Table of bulk modulus and Drude plasma energy for crystals of space group I4_1/amd

For 6 crystals of space group I4_1/amd, we worked out the bulk modulus and Drude plasma energy. The method was PBEsol, and the program was VASP 6.6.1. The table shows the values.

| crystal | bulk modulus (GPa) | Drude plasma energy (eV) |
|---|---|---|
| LiAg | 53.04 | 6.8 |
| SrSi2 | 59.15 | 3.6 |
| CaSi2 | 65.36 | 4.0 |
| LaSi2 | 86.20 | 5.3 |
| AlAg | 102.80 | 8.0 |
| Si | 115.98 | 10.7 |

In most cases, a higher bulk modulus goes with a higher Drude plasma energy. There may be exceptions. CaSi2 and LiAg go against this trend. The bulk modulus of CaSi2 is higher (65.36 GPa against 53.04 GPa). But its Drude plasma energy is lower (4.0 eV against 6.8 eV). Si has the highest bulk modulus in the table, at 115.98 GPa. LiAg has the lowest bulk modulus, at 53.04 GPa.